### Change in volume per atom and distance to the site's neighbours of chlorine-doped crystals

The table below lists the change in volume per atom and distance to the site's neighbours of 14 chlorine-doped crystals, all calculated with r2SCAN+rVV10 in the unnamed code.

```
crystal	crystal structure	defect	change in volume (%)	mean distance to neighbours (Å)
GeSb2Te2Se2	R3m	Cl-doped, cell of 28 atoms	1.25	3.0660
MgBi2O6	P4_2/mnm	Cl-doped, cell of 36 atoms	4.25	2.4739
La5Sn3O	I4/mcm	Cl-doped, cell of 36 atoms	0.95	2.7400
ZrO2	I4_1/amd	Cl-doped, cell of 30 atoms	2.58	2.5382
ZnAlNO	Pmc2_1	Cl-doped, cell of 32 atoms	5.03	2.3122
BaSrTi2O6	R3m	Cl-doped, cell of 30 atoms	3.76	2.4408
ZrHfC2	R-3m	Cl-doped, cell of 64 atoms	1.28	2.5154
CaF2	fluorite	Cl-doped, cell of 48 atoms	2.89	2.5913
Si	Cmcm	Cl-doped, cell of 60 atoms	0.28	2.8977
Ge	P6_3/mmc	Cl-doped, cell of 72 atoms	0.90	2.7439
GeAs2Te4	R-3m	Cl-doped, cell of 28 atoms	0.36	3.0133
GeNi2O4	spinel	Cl-doped, cell of 56 atoms	2.09	2.2777
ScZrAgS4	Imma	Cl-doped, cell of 28 atoms	0.24	2.7441
LuScAl2O6	P-3m1	Cl-doped, cell of 30 atoms	4.35	2.1837
```

Looking down the change in volume per atom column, the largest value belongs to Cl-doped ZnAlNO (5.03 %) and the smallest to Cl-doped ScZrAgS4 (0.24 %). On the whole, crystals with a larger change in volume per atom have a smaller distance to the site's neighbours, though not every pair follows this.

Cl-doped GeSb2Te2Se2 goes against this: its change in volume per atom is larger than that of Cl-doped ScZrAgS4 (1.25 % against 0.24 %), yet its distance to the site's neighbours is larger (3.0660 Å against 2.7441 Å). The mean change in volume per atom is 3.29 % among the 7 crystals that contain oxygen, compared with 1.03 % among the rest.